Maximum shift of a host atom, outward shift of the neighbours and gap between filled and empty levels of point defects in crystals that contain cadmium

The table below has 19 point defects in crystals that contain cadmium in it. The columns are maximum shift of a host atom, outward shift of the neighbours and gap between filled and empty levels. None of it is measured. It all comes from PBEsol runs in VASP.

```
crystal       crystal structure                                                            defect  max. shift of a host atom (Å)  mean outward shift of neighbours (Å)  gap between filled and empty levels (eV)
Zn4CdTe4Se                  R3m                        Te vacancy (site 3 of 4), cell of 29 atoms                            0.9                                -0.389                                       0.5
Zn2CdHgS4                   R3m                                S-on-Hg antisite, cell of 32 atoms                            0.7                                -0.079                                       0.6
Cd6TeSe2S3                   Cm                  S-on-Se antisite (site 2 of 2), cell of 36 atoms                            0.1                                -0.085                                       0.4
CdPbSeS                     R3m                                       S vacancy, cell of 27 atoms                            0.3                                -0.053                                       0.3
Mg2CdHgTe4                   Cm              Te vacancy (next to 2 Cd and 2 Mg), cell of 31 atoms                            0.9                                -0.199                                       1.2
ZnCd4Te5                    R3m                        Te vacancy (site 1 of 5), cell of 29 atoms                            0.8                                -0.421                                       0.8
Cd3HgTe3S                  P3m1               Cd vacancy (next to 3 S and 1 Te), cell of 31 atoms                            0.4                                -0.039                                       0.0
Ba2SrCdSiGe4                 Cm              Ge vacancy (next to 1 Cd and 2 Ge), cell of 26 atoms                            0.2                                -0.027                                       0.0
CdPb3Te2Se2                R-3m                Se-on-Pb antisite (next to 6 Se), cell of 32 atoms                            0.4                                -0.144                                       0.3
HgCdTe2                   P-4m2                               Hg-on-Cd antisite, cell of 32 atoms                            0.0                                 0.006                                       0.0
Al2CdS4                     I-4                        Al vacancy (site 1 of 2), cell of 34 atoms                            0.8                                -0.517                                       0.0
CdGeAs2                   I-42d                               As-on-Cd antisite, cell of 32 atoms                            0.0                                -0.022                                       0.0
Cd4SeS3                    P3m1                        Cd vacancy (site 3 of 4), cell of 31 atoms                            0.3                                -0.139                                       0.0
Cd3TeSeS                   P3m1               Cd vacancy (next to 3 S and 1 Se), cell of 23 atoms                            0.3                                -0.064                                       0.0
MgCdF4                   P4/mmm                               Mg-on-Cd antisite, cell of 24 atoms                            0.1                                -0.108                                       3.9
Cd3Te2Se                   P3m1                        Te vacancy (site 4 of 4), cell of 35 atoms                            0.9                                -0.465                                       0.5
Cd3Hg3Se5S                 P3m1                  S-on-Hg antisite (site 2 of 3), cell of 36 atoms                            0.2                                -0.054                                       0.2
Cd4TeSeS2                    Pm  Te-on-Cd antisite (next to 1 S, 1 Se and 2 Te), cell of 32 atoms                            0.5                                 0.063                                       0.0
CsYCdSe3                   Cmcm                        Se vacancy (4-fold site), cell of 35 atoms                            0.7                                -0.228                                       1.7
```

The outward shift of the neighbours runs from -0.517 Å for the Al vacancy in Al2CdS4 up to 0.063 Å for the Te-on-Cd antisite in Cd4TeSeS2. The maximum shift of a host atom and the outward shift of the neighbours mostly pull in opposite directions. The crystals with the larger maximum shift of a host atom tend to have the smaller outward shift of the neighbours. Here's an exception. The maximum shift of a host atom of the Te-on-Cd antisite in Cd4TeSeS2, 0.5 Å, is larger than the 0.1 Å of the S-on-Se antisite in Cd6TeSe2S3. Even so, the outward shift of the neighbours of the Te-on-Cd antisite in Cd4TeSeS2 is larger: 0.063 Å, where the S-on-Se antisite in Cd6TeSe2S3 has -0.085 Å. Average the outward shift of the neighbours over the 3 crystals that contain zinc. You get -0.296 Å. Over the rest, -0.130 Å.